Calculated band gap and volume per atom of crystals of space group R3 that contain oxygen

In this example, 12 crystals of space group R3 that contain oxygen are compared. Their band gap and volume per atom were calculated with PBEsol, using Quantum ESPRESSO.

```
crystal    band gap (eV)  volume per atom (Å³)
Ti3VO6             0.000                10.057
Ti3AlO6            0.000                 9.819
Li2IrReO6          0.172                 9.795
KLiBi2O6           0.314                13.726
CdPO3              1.336                16.576
AlBi3O6            2.177                13.986
NaV2HO6            2.213                10.768
HfTiCd2O6          2.443                11.900
Mg2ZrTiO6          3.861                10.836
Sc3InO6            3.980                11.805
Sc3GaO6            4.335                11.055
Sc3AlO6            4.383                10.698
```

The largest volume per atom in the table is found for CdPO3 (16.576 Å³), and the smallest volume per atom for Li2IrReO6 (9.795 Å³). In this table, volume per atom and band gap are not related in any clear way. A single element is replaced by the next one down its group in the series Sc3AlO6 10.698 Å³, Sc3GaO6 11.055 Å³, Sc3InO6 11.805 Å³. At each step, the volume per atom rises. The volume per atom of KLiBi2O6 (13.726 Å³) is close to that of AlBi3O6 (13.986 Å³). Their band gap, however, differs clearly, with 0.314 eV for KLiBi2O6 against 2.177 eV for AlBi3O6.